Table of volume per atom, minimum direct gap and formation energy for crystals of three elements

For 9 crystals of three elements, the table gives volume per atom, minimum direct gap and formation energy as calculated with r2SCAN in VASP.

\begin{tabular}{lrrr}
\hline
crystal & volume per atom (Å³) & minimum direct gap (eV) & formation energy (eV/atom) \\
\hline
LiNbO3 (R-3) & 11.1 & 4.4 & -2.83 \\
ScSbO3 (R-3) & 13.7 & 3.3 & -2.52 \\
HfPbO3 (I4/m) & 16.8 & 2.8 & -2.78 \\
Ca5Se4S (Immm) & 25.6 & 2.8 & -2.34 \\
HfPbO3 (I4/mcm) & 13.8 & 2.8 & -2.85 \\
Hf2SN2 (P6\_3/mmc) & 14.1 & 2.3 & -2.08 \\
Ga5As2P3 (R3m) & 21.2 & 1.5 & -0.49 \\
CsCuO (I4/mmm) & 24.6 & 1.3 & -1.09 \\
Si5Ge6Sn (Cm) & 22.4 & 0.5 & 0.05 \\
\hline
\end{tabular}

The largest volume per atom in the table belongs to Ca5Se4S, 25.6 Å³, the smallest to LiNbO3, 11.1 Å³. In most cases, the crystals with the larger volume per atom have the smaller minimum direct gap. One exception is Ca5Se4S. Its volume per atom is larger than that of Ga5As2P3, 25.6 Å³ against 21.2 Å³, but its minimum direct gap is larger, 2.8 eV against 1.5 eV. For the 3 crystals that contain hafnium, the mean volume per atom is 14.9 Å³. For the rest it is 19.8 Å³.